## The interlayer binding energy, minimum direct gap and mean nearest-neighbour distance of sheets that contain antimony

The following table gathers 7 sheets that contain antimony. For each of them, the interlayer binding energy, minimum direct gap and mean nearest-neighbour distance were obtained by calculation with rev-vdW-DF2 in VASP 6.6.1.

```
crystal                               form  binding energy of the two layers (J/m²)  minimum direct gap (eV)  mean nearest-neighbour distance (Å)
SnSb2Te4     parallel, Te over a deeper Te                                   0.3566                      0.3                                 3.08
SnBiSbTe4             parallel, Te over Te                                   0.1829                      0.8                                 3.09
Ge2Sb2S5    turned 180°, S over a deeper S                                   0.3041                      0.5                                 2.69
PbSb2Te4           turned 180°, Te over Sb                                   0.3348                      0.4                                 3.10
BiSbSe3            turned 180°, Se over Sb                                   0.3188                      0.5                                 2.88
Ge2BiSbSe5            parallel, Se over Sb                                   0.2871                      0.4                                 2.82
SnBiSbS4             turned 180°, S over S                                   0.1644                      0.8                                 2.78
```

On the whole, the interlayer binding energy is lower where the minimum direct gap is larger. This is a tendency, not a strict law. Compare BiSbSe3 with Ge2BiSbSe5. The minimum direct gap is 0.5 eV for BiSbSe3 and 0.4 eV for Ge2BiSbSe5, so that of BiSbSe3 is larger. Even so, the interlayer binding energy of BiSbSe3, 0.3188 J/m², is higher than that of Ge2BiSbSe5, 0.2871 J/m². The interlayer binding energy spans a range from 0.1644 J/m² for SnBiSbS4 up to 0.3566 J/m² for SnSb2Te4. Taking the 4 crystals that contain bismuth on their own, we find a mean interlayer binding energy of 0.2383 J/m². For the remaining crystals the mean is 0.3318 J/m².